### Crystals that contain gold and their formation energy and c-axis product of resistivity and mean free path

In this section we compare 14 crystals that contain gold. With PBEsol in GPAW, we calculate their formation energy and c-axis product of resistivity and mean free path, which the table lists.

| crystal | structure | formation energy (eV/atom) | c-axis product of resistivity and mean free path (×10⁻¹⁶ Ω m²) |
|---|---|---|---|
| Au2Pd | I4/mmm | -0.0505 | 9.43 |
| AgAu2Sn | P-6m2 | -0.0038 | 9.23 |
| BaAuSi2Ge | I4mm | -0.4530 | 70.53 |
| InAuPdSb | P3m1 | -0.3432 | 16.26 |
| InAuPdSn | P3m1 | -0.3799 | 13.20 |
| Au2Sn | I4/mmm | -0.1315 | 16.79 |
| NiAuSnSb | P3m1 | -0.2488 | 16.28 |
| InAu2Sn | P-6m2 | -0.2445 | 14.40 |
| InAgAuPd | P3m1 | -0.0828 | 13.01 |
| InCuAuSb | P3m1 | -0.1306 | 15.20 |
| Al2CuAu | P3m1 | -0.0926 | 11.49 |
| InNiAuSn | P3m1 | -0.2481 | 14.87 |
| Au2PdSn | P-6m2 | -0.0028 | 9.84 |
| BaAl2AuGe | I4mm | -0.5881 | 50.81 |

BaAuSi2Ge has the largest c-axis product of resistivity and mean free path in the table (70.53 ×10⁻¹⁶ Ω m²), and AgAu2Sn has the smallest c-axis product of resistivity and mean free path (9.23 ×10⁻¹⁶ Ω m²). The c-axis product of resistivity and mean free path and the formation energy mostly move in opposite directions: a larger c-axis product of resistivity and mean free path usually comes with a lower formation energy.

Au2Sn does not follow this trend. Its c-axis product of resistivity and mean free path is larger than that of InAuPdSn (16.79 ×10⁻¹⁶ Ω m² against 13.20 ×10⁻¹⁶ Ω m²), but its formation energy is higher (-0.1315 eV/atom against -0.3799 eV/atom). With a c-axis product of resistivity and mean free path of 13.20 ×10⁻¹⁶ Ω m² for InAuPdSn and 13.01 ×10⁻¹⁶ Ω m² for InAgAuPd, the two crystals are almost equal in this respect, yet the formation energy is -0.3799 eV/atom for InAuPdSn and -0.0828 eV/atom for InAgAuPd.